Density and mean nearest-neighbour distance of crystals that contain manganese

This table gathers calculated values of density and mean nearest-neighbour distance for 13 crystals that contain manganese. The calculations used SevenNet-l3i5 and were run in SevenNet. The mean atomic mass is set by the formula, not by the calculations.

| crystal | structure | density (g/cm³) | mean atomic mass (u) | mean nearest-neighbour distance (Å) |
|---|---|---|---|---|
| MnAu | CsCl type | 12.432 | 126.0 | 2.796 |
| MnFe2Ni6Pt3 | Pmm2 | 12.313 | 92.0 | 2.561 |
| MnTe | R-3m | 6.362 | 91.3 | 2.877 |
| Mn2Sb | P4/nmm | 7.709 | 77.2 | 2.682 |
| MnCuAs | Pmm2 | 7.468 | 64.5 | 2.455 |
| Mn3Ga | I4/mmm | 8.014 | 58.6 | 2.578 |
| Mn3GaFe3P | P-4m2 | 7.705 | 54.1 | 2.482 |
| Mn3GaN | Pm-3m | 7.655 | 49.7 | 2.045 |
| MnCoS | P4/nmm | 5.936 | 48.6 | 2.327 |
| MnCoS | half-Heusler | 6.032 | 48.6 | 2.354 |
| Na2MnCl4 | Pbam | 2.482 | 34.7 | 2.624 |
| MnO2 | Pnma | 4.542 | 29.0 | 1.929 |
| CaMgMnO4 | I4mm | 3.828 | 26.2 | 1.945 |

The mean nearest-neighbour distance ranges from 1.929 Å for MnO2 to 2.877 Å for MnTe. The mean nearest-neighbour distance and the mean atomic mass broadly rise together: where the mean nearest-neighbour distance is larger, the mean atomic mass is mostly higher.

For Na2MnCl4 and MnCuAs the pattern is reversed: Na2MnCl4 leads in mean nearest-neighbour distance (2.624 Å against 2.455 Å), yet its mean atomic mass is lower (34.7 u against 64.5 u). Mn2Sb and MnFe2Ni6Pt3 do not follow the tendency either, since Mn2Sb has the larger mean nearest-neighbour distance (2.682 Å vs. 2.561 Å) while its mean atomic mass is lower than that of MnFe2Ni6Pt3 (77.2 u vs. 92.0 u).